Silicon interstitials, defect formation energy and gap between filled and empty levels

Computed with r2SCAN (GPAW 26.7.0): defect formation energy and gap between filled and empty levels for 9 silicon interstitials.

```
crystal     crystal structure                             defect  defect formation energy (eV)  gap between filled and empty levels (eV)
MgSiN2                 Pna2_1  Si interstitial, cell of 33 atoms                         8.846                                     1.857
Si5GeN8                    Pm  Si interstitial, cell of 29 atoms                         6.635                                     1.318
BaSi2                  P4_332  Si interstitial, cell of 25 atoms                         2.639                                     0.101
Si5C3                   P-43m  Si interstitial, cell of 33 atoms                         3.156                                     0.070
Si5Ge7                     Pm  Si interstitial, cell of 25 atoms                         4.200                                     0.000
Si                   P6_3/mmc  Si interstitial, cell of 37 atoms                         3.934                                     0.000
SiC                    P6_3mc  Si interstitial, cell of 49 atoms                        10.263                                     0.000
Zr3HfSi4S4               I4mm  Si interstitial, cell of 25 atoms                         5.293                                     0.000
Si5GeSn2                P-42m  Si interstitial, cell of 33 atoms                         3.911                                     0.000
```

There is no clear relation between the gap between filled and empty levels and the defect formation energy in this table. At 10.263 eV, the defect formation energy of the Si interstitial in SiC is the highest here. The defect formation energy of the Si interstitial in BaSi2, 2.639 eV, is the lowest.

All defects are in the neutral state, with energies referenced to the pure elements as the source and sink of atoms.